The following table summarizes the shear modulus, formation energy, elastic constant C33 and Debye temperature of 16 crystals that contain cobalt, as calculated with the unnamed code at the PBEsol level.

```json
[
  {"crystal": "TiCo3Rh3Mo (P4mm)", "shear modulus (GPa)": 155.1, "formation energy (eV/atom)": -0.325, "C33 (GPa)": 412.5, "elastic Debye temperature (K)": 549.04},
  {"crystal": "Co7Ni2 (P-31m)", "shear modulus (GPa)": 119.4, "formation energy (eV/atom)": 0.007, "C33 (GPa)": 474.0, "elastic Debye temperature (K)": 542.04},
  {"crystal": "Al3CoNiRu (P4mm)", "shear modulus (GPa)": 111.6, "formation energy (eV/atom)": -0.648, "C33 (GPa)": 336.2, "elastic Debye temperature (K)": 581.49},
  {"crystal": "Fe2CoPt5 (I4/mmm)", "shear modulus (GPa)": 111.5, "formation energy (eV/atom)": -0.162, "C33 (GPa)": 351.5, "elastic Debye temperature (K)": 352.93},
  {"crystal": "TaAlCoRu (P4mm)", "shear modulus (GPa)": 95.7, "formation energy (eV/atom)": -0.496, "C33 (GPa)": 393.9, "elastic Debye temperature (K)": 407.54},
  {"crystal": "CoNiCu (P3m1)", "shear modulus (GPa)": 92.9, "formation energy (eV/atom)": 0.058, "C33 (GPa)": 378.0, "elastic Debye temperature (K)": 475.41},
  {"crystal": "Fe2Co3Ge (P-3m1)", "shear modulus (GPa)": 88.5, "formation energy (eV/atom)": -0.135, "C33 (GPa)": 388.5, "elastic Debye temperature (K)": 468.74},
  {"crystal": "Al3Co2 (P-3m1)", "shear modulus (GPa)": 84.8, "formation energy (eV/atom)": -0.450, "C33 (GPa)": 312.1, "elastic Debye temperature (K)": 577.44},
  {"crystal": "Ta5CoMo4 (P4/mmm)", "shear modulus (GPa)": 82.7, "formation energy (eV/atom)": -0.172, "C33 (GPa)": 403.5, "elastic Debye temperature (K)": 322.37},
  {"crystal": "CoGe2 (I4/mcm)", "shear modulus (GPa)": 79.0, "formation energy (eV/atom)": -0.216, "C33 (GPa)": 283.5, "elastic Debye temperature (K)": 428.17},
  {"crystal": "Al3CoNiPt (P4mm)", "shear modulus (GPa)": 75.2, "formation energy (eV/atom)": -0.733, "C33 (GPa)": 226.0, "elastic Debye temperature (K)": 421.83},
  {"crystal": "V2Co (I4/mcm)", "shear modulus (GPa)": 71.3, "formation energy (eV/atom)": -0.113, "C33 (GPa)": 401.8, "elastic Debye temperature (K)": 455.04},
  {"crystal": "CoNi2IrSi8 (R-3m)", "shear modulus (GPa)": 64.7, "formation energy (eV/atom)": -0.521, "C33 (GPa)": 306.4, "elastic Debye temperature (K)": 456.98},
  {"crystal": "CaCoNiSi2 (I-4m2)", "shear modulus (GPa)": 64.2, "formation energy (eV/atom)": -0.668, "C33 (GPa)": 190.2, "elastic Debye temperature (K)": 492.85},
  {"crystal": "Ti3Co4Rh (R-3m)", "shear modulus (GPa)": 59.7, "formation energy (eV/atom)": -0.412, "C33 (GPa)": 331.5, "elastic Debye temperature (K)": 393.69},
  {"crystal": "CaCoNiGe2 (I-4m2)", "shear modulus (GPa)": 52.7, "formation energy (eV/atom)": -0.538, "C33 (GPa)": 159.7, "elastic Debye temperature (K)": 380.31}
]
```

In most cases, the elastic constant C33 is higher where the shear modulus is higher. An exception is found for Al3CoNiRu and Ta5CoMo4. The shear modulus of Al3CoNiRu is higher (111.6 GPa against 82.7 GPa), yet its elastic constant C33 is lower (336.2 GPa against 403.5 GPa). The highest shear modulus in the table is found for TiCo3Rh3Mo (155.1 GPa), and the lowest for CaCoNiGe2 (52.7 GPa).